### A table of calculated Fermi velocity and mean nearest-neighbour distance for crystals of space group P4/mmm

We calculated the Fermi velocity and mean nearest-neighbour distance of 15 crystals of space group P4/mmm with PBEsol, using GPAW, and collected the results in the table below.

| crystal | mean Fermi velocity (×10⁵ m/s) | mean nearest-neighbour distance (Å) |
|---|---|---|
| AgSn | 11.833 | 3.0629 |
| InCu | 11.032 | 2.8085 |
| InCu2Sn | 10.285 | 2.8391 |
| Tl2PBr | 6.570 | 3.1902 |
| TaGa | 6.343 | 2.8181 |
| HfNiSi2 | 5.174 | 2.6833 |
| GaCuRe2 | 4.773 | 2.5762 |
| ScBN2 | 4.715 | 2.0838 |
| GaAuRe2 | 4.682 | 2.6433 |
| GaAgRe2 | 4.456 | 2.6341 |
| TiRu2Mo | 4.357 | 2.6186 |
| TiVAl2 | 3.698 | 2.7149 |
| TiNi | 3.533 | 2.5725 |
| TiInRu2 | 3.065 | 2.6665 |
| Ti2CoMo | 2.799 | 2.6158 |

Across the table, the Fermi velocity and the mean nearest-neighbour distance mostly increased together. The tendency did not hold for ScBN2 compared with TiInRu2: with a higher Fermi velocity (4.715 ×10⁵ m/s against 3.065 ×10⁵ m/s), ScBN2 had a smaller mean nearest-neighbour distance, 2.0838 Å against 2.6665 Å. GaCuRe2 and TiVAl2 formed a further exception: the Fermi velocity of GaCuRe2 was higher (4.773 ×10⁵ m/s against 3.698 ×10⁵ m/s), whereas its mean nearest-neighbour distance was smaller (2.5762 Å against 2.7149 Å). Despite a similar Fermi velocity, 4.715 ×10⁵ m/s for ScBN2 and 4.682 ×10⁵ m/s for GaAuRe2, their mean nearest-neighbour distance differed markedly, at 2.0838 Å and 2.6433 Å.